For 14 crystals that contain lead, the volumes per atom listed here were calculated with AM05, using Quantum ESPRESSO. Mean atomic masses are taken from the formula rather than from the calculations.

\begin{tabular}{lrrr}
\hline
crystal & structure & volume per atom (Å³) & mean atomic mass (u) \\
\hline
MgMoPb2O6 & I4/m & 12.5 & 63 \\
Al2Ni7Pb2 & P-6m2 & 13.5 & 80 \\
NbSnPb2O6 & P4/mmm & 13.7 & 72 \\
Ba2TiPbO6 & Fm-3m & 14.1 & 63 \\
Sr2ZrPbO6 & P4/mmm & 14.6 & 57 \\
Ba2ZrPbO6 & P4/mmm & 15.2 & 67 \\
BaSrPb2O6 & Imm2 & 15.4 & 74 \\
BaPbO3 & Imma & 15.9 & 79 \\
Au2Pb & cubic Laves & 20.9 & 200 \\
PbSnS2 & R-3m & 24.8 & 98 \\
SnPbSe2 & R-3m & 27.5 & 121 \\
PbSe & rock salt & 28.7 & 143 \\
Pb2TeSe & P4/mmm & 31.4 & 155 \\
PbTe & zinc blende & 47.6 & 167 \\
\hline
\end{tabular}

Crystals with a higher mean atomic mass mostly have a larger volume per atom as well. Against this tendency, Al2Ni7Pb2 has a higher mean atomic mass than Ba2ZrPbO6 (80 u against 67 u) but a smaller volume per atom (13.5 Å³ against 15.2 Å³). With 47.6 Å³, PbTe has the largest volume per atom in the table, and MgMoPb2O6 has the smallest, at 12.5 Å³. Among the 7 crystals that contain oxygen, the mean volume per atom is 14.5 Å³, compared with 27.8 Å³ for the remaining ones.